For 10 point defects in crystals that contain hafnium we calculated the maximum shift of a host atom and defect formation energy with PBEsol, using the unnamed plane-wave code. The results are collected in the table below.

```json
[
  {"crystal": "ZrHf2C3", "crystal structure": "P-3m1", "defect": "C interstitial, cell of 25 atoms", "max. shift of a host atom (Å)": 0.3, "defect formation energy (eV)": 4.01},
  {"crystal": "Hf3InN4", "crystal structure": "Pm-3m", "defect": "Hf vacancy, cell of 63 atoms", "max. shift of a host atom (Å)": 0.1, "defect formation energy (eV)": 1.79},
  {"crystal": "BaHfSO2", "crystal structure": "P4mm", "defect": "Hf vacancy, cell of 29 atoms", "max. shift of a host atom (Å)": 0.4, "defect formation energy (eV)": 14.19},
  {"crystal": "Zr4Hf", "crystal structure": "P-6m2", "defect": "Zr-on-Hf antisite, cell of 40 atoms", "max. shift of a host atom (Å)": 0.0, "defect formation energy (eV)": 0.02},
  {"crystal": "HfRh3", "crystal structure": "Cu3Au type", "defect": "Hf-on-Rh antisite, cell of 32 atoms", "max. shift of a host atom (Å)": 0.2, "defect formation energy (eV)": -0.94},
  {"crystal": "ZrHf2TaO8", "crystal structure": "Amm2", "defect": "O vacancy (site 6 of 6), cell of 23 atoms", "max. shift of a host atom (Å)": 0.4, "defect formation energy (eV)": 4.85},
  {"crystal": "ZrHfO4", "crystal structure": "P2_1/m", "defect": "Hf-on-Zr antisite, cell of 24 atoms", "max. shift of a host atom (Å)": 0.0, "defect formation energy (eV)": -0.07},
  {"crystal": "HfTi2NbN4", "crystal structure": "C2/m", "defect": "N vacancy (next to 2 Hf, 1 Nb and 3 Ti), cell of 31 atoms", "max. shift of a host atom (Å)": 0.1, "defect formation energy (eV)": 2.84},
  {"crystal": "HfWTe3S", "crystal structure": "–", "defect": "S vacancy, sheet, cell of 35 atoms", "max. shift of a host atom (Å)": 0.2, "defect formation energy (eV)": 3.13},
  {"crystal": "ZrHfTaSe6", "crystal structure": "–", "defect": "Se vacancy (next to 2 Hf and 1 Ta), sheet, cell of 26 atoms", "max. shift of a host atom (Å)": 0.4, "defect formation energy (eV)": 2.95}
]
```

The table shows a positive tendency between defect formation energy and maximum shift of a host atom. A higher defect formation energy mostly comes with a larger maximum shift of a host atom. The C interstitial in ZrHf2C3 and the Se vacancy in ZrHfTaSe6 go against this tendency. The defect formation energy of the C interstitial in ZrHf2C3 (4.01 eV) is higher than that of the Se vacancy in ZrHfTaSe6 (2.95 eV), yet its maximum shift of a host atom (0.3 Å) is smaller than the maximum shift of a host atom of the Se vacancy in ZrHfTaSe6 (0.4 Å). Of the crystals listed, the Hf vacancy in BaHfSO2 has the highest defect formation energy (14.19 eV) and the Hf-on-Rh antisite in HfRh3 has the lowest defect formation energy (-0.94 eV). For the 3 crystals that contain oxygen, the mean defect formation energy comes to 6.32 eV. For all others it comes to 1.97 eV.